Here we have 18 cadmium-doped crystals, and for each one the table lists the change in volume per atom, substitution energy and distance to the site's neighbours, all calculated with SevenNet-0 in SevenNet 0.13.0.

| crystal | crystal structure | defect | change in volume (%) | substitution energy (eV) | mean distance to neighbours (Å) |
|---|---|---|---|---|---|
| Si3N4 | P31c | Cd-doped, cell of 28 atoms | 5.23 | 7.8 | 2.13 |
| AlB2 | P6/mmm | Cd-doped, cell of 24 atoms | 6.18 | 2.5 | 2.57 |
| MnGaCo2 | Heusler | Cd-doped, cell of 32 atoms | 1.94 | 2.2 | 2.59 |
| AlAgS2 | P3m1 | Cd-doped, cell of 36 atoms | 1.97 | 2.1 | 2.66 |
| Nb3Ga | Pm-3n | Cd-doped, cell of 32 atoms | 0.97 | 1.6 | 2.98 |
| InN | wurtzite | Cd-doped, cell of 36 atoms | 0.83 | 1.4 | 2.27 |
| InGaZnO4 | R3m | Cd-doped, cell of 49 atoms | 1.30 | 1.0 | 2.20 |
| Al2CuAu | P2_1/m | Cd-doped, cell of 32 atoms | 0.88 | 1.0 | 2.89 |
| AlCu3 | Cu3Au type | Cd-doped, cell of 32 atoms | 2.13 | 0.6 | 2.71 |
| GaAl3As4 | P-3m1 | Cd-doped, cell of 32 atoms | 1.76 | 0.6 | 2.82 |
| AlGaIn2As4 | R3m | Cd-doped, cell of 32 atoms | 1.23 | 0.4 | 2.65 |
| MgCu2 | R-3m | Cd-doped, −1.5% biaxial strain in the (111) plane, cell of 24 atoms | 0.29 | 0.3 | 2.93 |
| Li5Tl2 | R-3m | Cd-doped, cell of 28 atoms | −0.72 | 0.1 | 3.09 |
| GaIn2Sb3 | Imm2 | Cd-doped, cell of 30 atoms | 0.86 | 0.0 | 2.84 |
| GaInSb2 | P-4m2 | Cd-doped, cell of 32 atoms | 0.80 | 0.0 | 2.84 |
| Li3Al2 | R-3m | Cd-doped, +1% biaxial strain in the (0001) plane, cell of 35 atoms | 0.20 | 0.0 | 2.98 |
| LiMg7 | P-6m2 | Cd-doped, +0.5% biaxial strain in the (0001) plane, cell of 24 atoms | −0.69 | −0.3 | 3.15 |
| InCuTeS | R3m | Cd-doped, cell of 28 atoms | 2.84 | −0.7 | 2.79 |

On the whole, distance to the site's neighbours and change in volume per atom pull in opposite directions, in the sense that crystals whose distance to the site's neighbours is larger mostly have a smaller change in volume per atom. Take Cd-doped GaAl3As4 and Cd-doped InN, though. The distance to the site's neighbours of Cd-doped GaAl3As4 is larger, 2.82 Å to 2.27 Å, but its change in volume per atom, at 1.76 %, is larger than the 0.83 % of Cd-doped InN. Averaging the change in volume per atom over the 3 crystals that contain lithium gives −0.40 %. Over the others it gives 1.95 %. If we look down the change in volume per atom column, Cd-doped AlB2 has the largest change in volume per atom, 6.18 %, while Cd-doped Li5Tl2 has the smallest change in volume per atom, −0.72 %. Similar distance to the site's neighbours doesn't mean similar change in volume per atom, as Cd-doped AlB2 (2.57 Å) and Cd-doped MnGaCo2 (2.59 Å) show with a change in volume per atom of 6.18 % and 1.94 % respectively.

Here we treat the defects as neutral, and the energies assume atoms are exchanged with the pure elements.